Calculations with PET-OMAD-S in UPET gave the shear modulus, heat capacity at 300 K and lattice parameter a of the 10 crystals with the rock-salt structure shown below.

```
crystal  shear modulus (GPa)  isobaric heat capacity at 300 K (J/(K·mol of atoms))  a (Å)
KI                      5.42                                                    26   7.01
BaTe                   15.68                                                    25   6.94
CsCl                    6.56                                                    26   6.89
SrTe                   20.37                                                    25   6.61
PbTe                   19.82                                                    26   6.44
ScBi                   35.04                                                    25   5.94
CaSe                   32.33                                                    24   5.87
SnAs                   29.37                                                    25   5.71
BaO                    38.11                                                    24   5.51
YS                     40.73                                                    23   5.46
```

The highest shear modulus in the table belongs to YS (40.73 GPa), the lowest to KI (5.42 GPa). The shear modulus and the lattice parameter a broadly move in opposite directions across the table. The trend does not hold for ScBi against SnAs. Although ScBi has a higher shear modulus, 35.04 GPa compared with 29.37 GPa, its lattice parameter a of 5.94 Å is larger than the 5.71 Å of SnAs.